The band gap and formation energy of 9 crystals that contain scandium were computed at the LDA level with CP2K. The table below collects the results. Mean atomic masses were taken from the formulas and did not come from the calculations.

| crystal | structure | mean atomic mass (u) | band gap (eV) | formation energy (eV/atom) |
|---|---|---|---|---|
| Sc2InN3 | Pmmm | 41 | 0.547 | -1.5632 |
| La2Sc2Si3 | P-6m2 | 65 | 0.000 | -0.3098 |
| Sc2GeSb2Te7 | P3m1 | 108 | 0.274 | -0.5891 |
| ScGa5N6 | P3m1 | 40 | 2.119 | -0.9781 |
| Sc2GaInN4 | Fmmm | 41 | 1.464 | -1.2272 |
| ScAl2In2N5 | R3m | 40 | 1.264 | -1.0775 |
| Mg3Sc | P6_3/mmc | 29 | 0.000 | -0.0333 |
| Sc2Al2GaN5 | Imm2 | 28 | 2.463 | -1.6092 |
| ScCoTeSe | P3m1 | 78 | 0.000 | -0.7930 |

A higher formation energy generally went together with a smaller band gap. Against this tendency, the band gap of ScGa5N6 (2.119 eV) was larger than that of Sc2InN3 (0.547 eV), even though its formation energy was higher (-0.9781 eV/atom against -1.5632 eV/atom). The 5 crystals that contain nitrogen had a mean formation energy of -1.2910 eV/atom, the others one of -0.4313 eV/atom. Of all entries, the formation energy of Mg3Sc was highest (-0.0333 eV/atom), and that of Sc2Al2GaN5 was lowest (-1.6092 eV/atom). It was not shown by calculations of this kind that all of these crystals can be made, and some exist only on paper.